With PBEsol in the unnamed code, the volume per atom and density were calculated for 15 crystals of space group Pmmm, and the table collects the results. The mean atomic mass comes from the formula, not from the calculations.

```json
[
  {"crystal": "ZrTiSi2", "volume per atom (Å³)": 15.812, "density (g/cm³)": 5.13, "mean atomic mass (u)": 48.82},
  {"crystal": "HfNbVWO8", "volume per atom (Å³)": 11.373, "density (g/cm³)": 7.72, "mean atomic mass (u)": 52.85},
  {"crystal": "HfNb3O8", "volume per atom (Å³)": 11.914, "density (g/cm³)": 6.80, "mean atomic mass (u)": 48.77},
  {"crystal": "Y3Sc4InN8", "volume per atom (Å³)": 12.597, "density (g/cm³)": 5.55, "mean atomic mass (u)": 42.09},
  {"crystal": "Y3Sc4AlN8", "volume per atom (Å³)": 12.091, "density (g/cm³)": 5.03, "mean atomic mass (u)": 36.60},
  {"crystal": "SiGe3O8", "volume per atom (Å³)": 9.027, "density (g/cm³)": 5.73, "mean atomic mass (u)": 31.16},
  {"crystal": "Fe3Ni8Au", "volume per atom (Å³)": 11.225, "density (g/cm³)": 10.28, "mean atomic mass (u)": 69.50},
  {"crystal": "NiIr2RuSi8", "volume per atom (Å³)": 14.539, "density (g/cm³)": 7.32, "mean atomic mass (u)": 64.07},
  {"crystal": "Zr3TiO8", "volume per atom (Å³)": 10.404, "density (g/cm³)": 5.98, "mean atomic mass (u)": 37.46},
  {"crystal": "InFe3CoIr3", "volume per atom (Å³)": 13.519, "density (g/cm³)": 14.09, "mean atomic mass (u)": 114.74},
  {"crystal": "Co3Ni3Mo2", "volume per atom (Å³)": 11.304, "density (g/cm³)": 10.00, "mean atomic mass (u)": 68.10},
  {"crystal": "Co2IrRuSi8", "volume per atom (Å³)": 13.666, "density (g/cm³)": 6.44, "mean atomic mass (u)": 52.99},
  {"crystal": "Al3Ni", "volume per atom (Å³)": 13.844, "density (g/cm³)": 4.19, "mean atomic mass (u)": 34.91},
  {"crystal": "Y3Sc4GaN8", "volume per atom (Å³)": 12.221, "density (g/cm³)": 5.34, "mean atomic mass (u)": 39.27},
  {"crystal": "Hf3TiN4", "volume per atom (Å³)": 10.955, "density (g/cm³)": 12.11, "mean atomic mass (u)": 79.92}
]
```

Crystals with a higher mean atomic mass tend to have a higher density as well. The tendency does not hold for ZrTiSi2 and Zr3TiO8: the mean atomic mass of ZrTiSi2 is higher (48.82 u against 37.46 u), but its density, 5.13 g/cm³, is lower than that of Zr3TiO8, 5.98 g/cm³.

ZrTiSi2 owes its lower density relative to Zr3TiO8 to the room its atoms take up: 15.812 Å³ per atom, compared with 10.404 Å³. Since density is mass per atom over volume per atom, this outweighs the heavier atoms. The density increases at each step of the series Y3Sc4AlN8 5.03 g/cm³, Y3Sc4GaN8 5.34 g/cm³, Y3Sc4InN8 5.55 g/cm³, where a single element moves down its group.